**Calculated minimum direct gaps of crystals that contain barium**

The following table reports calculated minimum direct gaps for 16 crystals that contain barium, obtained with WC in FLEUR. The structures entering the calculations were taken from an earlier relaxation with r2SCAN. The mean atomic mass is included for reference and is fixed by the formula, independent of the calculations.

| crystal | structure | minimum direct gap (eV) | mean atomic mass (u) |
|---|---|---|---|
| BaCdAsF | P4/nmm | 0.90 | 86 |
| Ba2ScTaO6 | Pmm2 | 1.52 | 60 |
| Ba2TeS | R-3m | 1.86 | 109 |
| Ba2ZrTiO6 | P4/mmm | 2.00 | 51 |
| Ba2Ti3PbO9 | P-3m1 | 2.06 | 51 |
| BaO2 | I4/mmm | 2.13 | 56 |
| Ba2TiSiO6 | Fm-3m | 2.28 | 45 |
| Ba2HfTiO6 | Fm-3m | 2.43 | 60 |
| Ba2TiSnO6 | P4/mmm | 2.85 | 54 |
| BaCaZr2O6 | Fm-3m | 3.21 | 46 |
| BaH2 | Pnma | 3.22 | 46 |
| Ba3Zr2O7 | I4/mmm | 3.25 | 59 |
| BaZrO3 | cubic perovskite | 3.35 | 55 |
| BaSr2Zr3O9 | P-3m1 | 3.45 | 49 |
| BaHf2PbO6 | P4/mmm | 3.62 | 80 |
| BaClF | P4/nmm | 5.29 | 64 |

No systematic correlation between the minimum direct gap and the mean atomic mass is apparent in these data. The largest minimum direct gap in the table belongs to BaClF (5.29 eV) and the smallest minimum direct gap to BaCdAsF (0.90 eV).